This table summarizes calculated values of mean nearest-neighbour distance and surface energy for 14 films that contain oxygen. Each value comes from PET-MAD-S 1.6, as implemented in UPET.

```
crystal           crystal structure    film  mean nearest-neighbour distance (Å)  surface energy (J/m²)
AlAgO2(10-10)                  R-3m   6.7 Å                                1.896                    2.6
ZrO2(010)                    P2_1/c   7.9 Å                                2.019                    2.6
SiO2(0001)                   P3_221   5.5 Å                                1.567                    2.5
LiMoO2(11-20)                  R-3m   8.3 Å                                2.008                    1.5
In2O3(10-11)                   R-3c   4.6 Å                                2.064                    1.4
Ba2PdO3(100)                   Immm   9.7 Å                                2.202                    1.3
CuScO2(11-20)              P6_3/mmc   6.5 Å                                1.863                    1.2
LiNbO3(11-20)                   R3c  10.4 Å                                1.872                    1.2
AlInCu2O4(11-20)              P-3m1   4.7 Å                                1.852                    1.1
GeO2(101)                    rutile   4.8 Å                                1.734                    1.1
MgCd3O4(010)                   Amm2   8.6 Å                                2.024                    0.9
LuVO4(001)                   I4_1/a   5.5 Å                                1.793                    0.8
NbAlO4(100)                    C2/m   5.8 Å                                1.838                    0.7
In4Te3O3(010)                    Cm   6.3 Å                                2.296                    0.5
```

Knowing the surface energy of a crystal in this set says little about its mean nearest-neighbour distance.